The table below lists the formation energy and density of states near the Fermi level of 14 crystals of four elements, calculated with PBEsol in GPAW. The chemical formula fixes the mean atomic mass, so this quantity requires no calculation.

\begin{tabular}{lrrr}
\hline
crystal & formation energy (eV/atom) & mean atomic mass (u) & DOS within 0.2 eV of the Fermi level (states/eV per atom) \\
\hline
AgAuSn6Bi2 (P2) & -0.039 & 143.5 & 0.406 \\
TaW3CN3 (Cm) & -0.166 & 98.3 & 0.492 \\
SrMnAuAs2 (I-4m2) & -0.484 & 97.9 & 0.270 \\
Zr3Al3PdIr2 (P-62m) & -0.889 & 93.9 & 0.456 \\
TaWMoP3 (Amm2) & -0.754 & 92.3 & 0.418 \\
HfTiGa2As2 (C2) & -0.596 & 85.9 & 0.315 \\
Sc2ZnAuGe2 (Pmm2) & -0.646 & 82.9 & 0.443 \\
Ni3Pt2Si3Ge2 (P3m1) & -0.129 & 79.6 & 0.462 \\
Na2Li4HgPb (P4/mmm) & -0.243 & 60.2 & 0.424 \\
In2B2SbP3 (Fmm2) & 0.141 & 58.2 & 0.400 \\
BeCoNiGe (F-43m) & -0.334 & 49.8 & 0.623 \\
CaLaCo2O6 (Fm-3m) & -2.037 & 39.3 & 0.862 \\
Ti2NClF2 (Pmmm) & -2.337 & 30.5 & 0.424 \\
Al2CdSiO6 (P-6m2) & -1.977 & 29.0 & 0.060 \\
\hline
\end{tabular}

A trend linking the density of states near the Fermi level to the mean atomic mass cannot be discerned among these values. In terms of density of states near the Fermi level, TaWMoP3 (0.418 states/eV per atom) and Ti2NClF2 (0.424 states/eV per atom) are almost indistinguishable. Their mean atomic mass, however, is 92.3 u and 30.5 u respectively. Of the crystals listed, CaLaCo2O6 has the highest density of states near the Fermi level, at 0.862 states/eV per atom, and Al2CdSiO6 has the lowest, at 0.060 states/eV per atom.